# Bismuth-doped crystals that contain oxygen: gap between filled and empty levels and maximum atomic spin moment

For 8 bismuth-doped crystals that contain oxygen, we calculated the gap between filled and empty levels and maximum atomic spin moment with r2SCAN in GPAW, and the results are listed in the table.

```
crystal  crystal structure                      defect  gap between filled and empty levels (eV)  max. spin moment of an atom (μB)
HfVO4               Pmn2_1  Bi-doped, cell of 24 atoms                                      0.64                              1.01
SnSiO4                P2_1  Bi-doped, cell of 24 atoms                                      0.57                              0.15
Zr3TiO8              I-42m  Bi-doped, cell of 24 atoms                                      0.29                              0.18
Si3GeO8               Cmmm  Bi-doped, cell of 24 atoms                                      0.08                              0.17
GeSnO4               I-4m2  Bi-doped, cell of 30 atoms                                      0.00                              0.19
WPbO4                P2_13  Bi-doped, cell of 24 atoms                                      0.00                              0.19
WSnO5                   C2  Bi-doped, cell of 28 atoms                                      0.00                              0.17
TiSnO3                P4mm  Bi-doped, cell of 30 atoms                                      0.00                              0.20
```

The gap between filled and empty levels and the maximum atomic spin moment of these crystals do not follow each other in any clear way. The largest maximum atomic spin moment in the table belongs to Bi-doped HfVO4, at 1.01 μB, and the smallest to Bi-doped SnSiO4, at 0.15 μB.